# Distance to the site's neighbours, density of states near the Fermi level and change in volume per atom: results for lead-doped crystals

The table below lists distance to the site's neighbours, density of states near the Fermi level and change in volume per atom for 6 lead-doped crystals, calculated with HISS in the unnamed plane-wave code.

<table>
<tr><th>crystal</th><th>crystal structure</th><th>defect</th><th>mean distance to neighbours (Å)</th><th>DOS within 0.4 eV of the Fermi level (states/eV per atom)</th><th>change in volume (%)</th></tr>
<tr><td>FeCo2Si</td><td>Heusler</td><td>Pb-doped, cell of 32 atoms</td><td>2.56</td><td>0.11</td><td>3.53</td></tr>
<tr><td>AlCo</td><td>CsCl type</td><td>Pb-doped, cell of 32 atoms</td><td>2.51</td><td>0.33</td><td>3.03</td></tr>
<tr><td>Al3Ni2</td><td>P-3m1</td><td>Pb-doped, cell of 30 atoms</td><td>2.77</td><td>0.20</td><td>2.26</td></tr>
<tr><td>InTe</td><td>rock salt</td><td>Pb-doped, cell of 32 atoms</td><td>3.16</td><td>0.38</td><td>1.03</td></tr>
<tr><td>Sc6In2O</td><td>Fm-3m</td><td>Pb-doped, cell of 36 atoms</td><td>3.19</td><td>0.87</td><td>0.15</td></tr>
<tr><td>La4InTe3</td><td>I4/mmm</td><td>Pb-doped, cell of 32 atoms</td><td>3.26</td><td>0.33</td><td>0.14</td></tr>
</table>

Values of change in volume per atom range from 0.14 % for Pb-doped La4InTe3 to 3.53 % for Pb-doped FeCo2Si. Crystals with a larger change in volume per atom mostly have a smaller distance to the site's neighbours. An exception: Pb-doped FeCo2Si has a change in volume per atom of 3.53 % against 3.03 % for Pb-doped AlCo, so the larger value, but a distance to the site's neighbours of 2.56 Å against 2.51 Å, which is larger. Of the crystals, 3 contain indium. Their change in volume per atom averages 0.44 %, against 2.94 % for the remainder.